Calculated values: densities of states near the Fermi level of crystals of space group P3m1

We calculated the densities of states near the Fermi level of 8 crystals of space group P3m1 with PBE in PySCF. The table collects the results. Prior to these calculations, the structures were relaxed with PBE+D3(BJ). The mean atomic mass is not computed but derived from the chemical formula.

| crystal | mean atomic mass (u) | DOS within 0.2 eV of the Fermi level (states/eV per atom) |
|---|---|---|
| ReMoTe3S | 116.17 | 0.53 |
| TaBiC2 | 103.49 | 0.36 |
| RhAsI | 101.58 | 0.47 |
| ZrTeSe | 99.27 | 0.25 |
| NbWTeS3 | 83.42 | 0.72 |
| VSnSe4 | 80.92 | 0.44 |
| VBiC2 | 70.99 | 0.48 |
| TiSeS | 52.97 | 0.25 |

The 3 crystals that contain selenium have a mean density of states near the Fermi level of 0.31 states/eV per atom, the others one of 0.51 states/eV per atom. Across the table, the mean atomic mass gives no clear indication of the density of states near the Fermi level.